# Table of effective hole mass and band gap: crystals that contain selenium

Using SIESTA 5.4.2, the effective hole mass and band gap of 14 crystals that contain selenium were calculated with LDA. The results are set out in the table below. The calculations use structures that had previously been relaxed with PBEsol. The mean atomic mass follows from the formula of each crystal and is not among the calculated results.

| crystal | structure | mean atomic mass (u) | hole mass (mₑ) | band gap (eV) |
|---|---|---|---|---|
| MgPb3Te2Se2 | P3m1 | 132.4 | 0.79 | 0.711 |
| CdPb2Se3 | P-3m1 | 127.3 | 0.30 | 0.375 |
| Cs2Pt3Se2S2 | Fmm2 | 119.2 | 1.09 | 1.358 |
| Rb3Ga4TlTe4Se4 | C222 | 97.9 | 0.66 | 1.231 |
| MgCd3Te2Se2 | P3m1 | 96.8 | 0.27 | 0.343 |
| Sr2YInSe5 | Cmc2_1 | 86.0 | 0.51 | 1.202 |
| Ga2CdSe4 | I-4 | 81.1 | 0.27 | 1.345 |
| Mg6Zn2Te7Se | Imm2 | 78.0 | 0.29 | 0.422 |
| Ca2YInSe5 | Cmc2_1 | 75.4 | 0.70 | 1.268 |
| GaAsP2Se6 | P2_1 | 68.0 | 0.64 | 0.491 |
| GeSeS | P1 | 61.2 | 0.49 | 1.689 |
| Mg4Cd3Se3S4 | R3m | 57.1 | 0.44 | 1.256 |
| Mg6TeSe4S | P3m1 | 51.8 | 0.49 | 1.520 |
| KLiSe2 | P6_3/mmc | 51.0 | 0.81 | 0.633 |

Dividing the table into the 4 crystals that contain cadmium and those that do not gives mean effective hole mass values of 0.32 mₑ and 0.65 mₑ respectively. Knowing the effective hole mass of a crystal in this table tells us little about its band gap.

These calculations cannot tell us whether every crystal listed can be made in practice, and several exist only on paper.